**Crystals that contain chromium and their volume per atom, maximum atomic spin moment and formation energy**

Below are volume per atom, maximum atomic spin moment and formation energy of 7 crystals that contain chromium, calculated with PBE+U using VASP 6.6.1. The mean atomic mass follows directly from each formula and is not a result of the calculations.

| crystal | structure | volume per atom (Å³) | max. spin moment of an atom (μB) | formation energy (eV/atom) | mean atomic mass (u) |
|---|---|---|---|---|---|
| Zn2CrInO5 | P6_3/mmc | 12.37 | 3.03 | -1.91 | 42.0 |
| CaCrInF6 | P321 | 16.62 | 2.94 | -3.16 | 35.7 |
| ZnCr2Co3O8 | C2 | 10.70 | 2.68 | -1.61 | 33.9 |
| SrCr4O9 | Pmmn | 11.79 | 2.25 | -2.18 | 31.4 |
| Ca4VCr2O10 | Cm | 11.80 | 2.48 | -2.79 | 28.0 |
| Na2CrNiO4 | Imma | 10.45 | 2.33 | -1.80 | 27.6 |
| Li4Ti3Cr5O16 | Cm | 10.29 | 2.97 | -2.71 | 24.5 |

At the top of the range in volume per atom stands CaCrInF6 with 16.62 Å³. At the bottom stands Li4Ti3Cr5O16 with 10.29 Å³. On the whole, volume per atom follows mean atomic mass: where the mean atomic mass is higher, the volume per atom tends to be larger. Compare ZnCr2Co3O8 with Ca4VCr2O10. ZnCr2Co3O8 has the higher mean atomic mass, 33.9 u against 28.0 u, and still its volume per atom of 10.70 Å³ is smaller than the 11.80 Å³ of Ca4VCr2O10.